Mean nearest-neighbour distance, surface energy and work function for a set of films that contain aluminium

For 11 films that contain aluminium I calculated the mean nearest-neighbour distance, surface energy and work function with PBEsol, running the calculations in Quantum ESPRESSO 7.5. The table lists the results.

| crystal | crystal structure | film | mean nearest-neighbour distance (Å) | surface energy (J/m²) | work function (eV) |
|---|---|---|---|---|---|
| MgAl(001) | Fd-3m | 6.4 Å | 2.8734 | 0.91 | 4.00 |
| ZnAl4Ag2Pd(010) | Amm2 | 7.4 Å | 2.5832 | 1.13 | 4.24 |
| Al2Pt(111) | antifluorite | 6.8 Å | 2.4939 | 1.33 | 4.12 |
| Al3Cu(110) | P4/mmm | 3.9 Å | 2.6084 | 1.34 | 4.49 |
| Al2NiCu(110) | P4/mmm | 4.1 Å | 2.4636 | 1.51 | 4.78 |
| TiAl(110) | Pmmm | 7.1 Å | 2.7472 | 1.58 | 4.33 |
| Al2CoCu(110) | P4/mmm | 8.0 Å | 2.4303 | 1.79 | 4.79 |
| AlCoPt(100) | I4mm | 5.5 Å | 2.3865 | 1.92 | 4.59 |
| TiTaAl4(010) | Amm2 | 3.9 Å | 2.7308 | 2.01 | 4.25 |
| TiAlRu2(110) | P4/mmm | 4.3 Å | 2.5173 | 2.65 | 4.65 |
| TiNbAlC(10-10) | P-3m1 | 13.3 Å | 2.2775 | 2.99 | 3.87 |

I find the largest work function for Al2CoCu(110) (4.79 eV) and the smallest work function for TiNbAlC(10-10) (3.87 eV). Knowing the mean nearest-neighbour distance of a crystal in this table tells little about its work function.